For 8 crystals that contain oxygen, the densities of states near the Fermi level were calculated with r2SCAN using the unnamed plane-wave code and are given below. The structures used here were obtained from an earlier relaxation with PBEsol. The mean atomic mass requires no calculation, as the formula determines it.

```
crystal    structure  mean atomic mass (u)  DOS within 0.2 eV of the Fermi level (states/eV per atom)
FeHgPb2O4     P4/mmm                    92                                                       0.11
TaIrO4          Cmmm                    73                                                       0.19
SrNiTeO         Cmcm                    72                                                       0.27
La2AlBiO6     P4/mmm                    61                                                       0.16
Ba2VFeO6        Pmm2                    48                                                       0.18
Sr2CrO4       I4/mmm                    42                                                       0.37
Y2AlCoO6       P-6m2                    36                                                       0.31
NbVO4           Cmmm                    35                                                       0.41
```

At the extremes of density of states near the Fermi level lie NbVO4, with 0.41 states/eV per atom, and FeHgPb2O4, with 0.11 states/eV per atom. Crystals with a higher mean atomic mass tend to have a lower density of states near the Fermi level. TaIrO4 departs from this trend: its mean atomic mass of 73 u exceeds the 61 u of La2AlBiO6, yet its density of states near the Fermi level of 0.19 states/eV per atom is higher than the 0.16 states/eV per atom of La2AlBiO6.